**Computed formation energy and lattice parameter a for crystals of the WC type**

The table gives the formation energy and lattice parameter a of 7 crystals of the WC type, all of which I computed at the PBE level using CP2K.

| crystal | formation energy (eV/atom) | a (Å) |
|---|---|---|
| CuRu | 0.325 | 2.64 |
| CuRh | 0.083 | 2.68 |
| PtMo | -0.175 | 2.81 |
| TaAl | -0.184 | 2.93 |
| LuHf | 0.013 | 3.34 |
| SnSb | 0.186 | 3.39 |
| InP | 0.179 | 3.87 |

I find the largest lattice parameter a for InP and the smallest for CuRu, at 3.87 Å and 2.64 Å respectively. No consistent trend links the formation energy to the lattice parameter a among these crystals.